The table lists the band gaps of 16 crystals that contain tin, calculated with vdW-DF2 in SIESTA. The crystal structures had been relaxed with PBE beforehand. Mean atomic masses are obtained from the formulas, independently of any calculation.

| crystal | structure | band gap (eV) | mean atomic mass (u) |
|---|---|---|---|
| BaSnO3 | Imma | 0.16 | 61 |
| La2SnO4 | I4/mmm | 0.00 | 66 |
| InNiAuSn | P3m1 | 0.00 | 122 |
| SnO2 | P3_121 | 1.80 | 50 |
| GeSnO4 | Cmmm | 0.34 | 43 |
| GeSnS2 | Cm | 0.40 | 64 |
| MgSnN2 | P3m1 | 0.00 | 43 |
| MgZn3Si2Sn2N8 | C2 | 1.71 | 39 |
| MgZnSiSnN4 | I-4 | 1.96 | 37 |
| Mg3ZnSi2Sn2N8 | C2 | 2.13 | 34 |
| BaSnS3 | Imma | 0.00 | 70 |
| Zn2SiSnN4 | I-4 | 1.66 | 42 |
| WSnO5 | Pmn2_1 | 0.86 | 55 |
| Mg2SiSnN4 | I-4 | 2.36 | 31 |
| BaSnN3 | cubic perovskite | 0.00 | 60 |
| Zr2PtSnS8 | C2/m | 0.53 | 63 |

The 5 crystals that contain silicon have a mean band gap of 1.96 eV. The others have a mean of 0.37 eV. Crystals with a larger band gap mostly have a lower mean atomic mass. Compare Zr2PtSnS8 with MgSnN2: the band gap is 0.53 eV and 0.00 eV, so Zr2PtSnS8 has the larger band gap. The mean atomic mass of Zr2PtSnS8 (63 u) is nevertheless higher than that of MgSnN2 (43 u).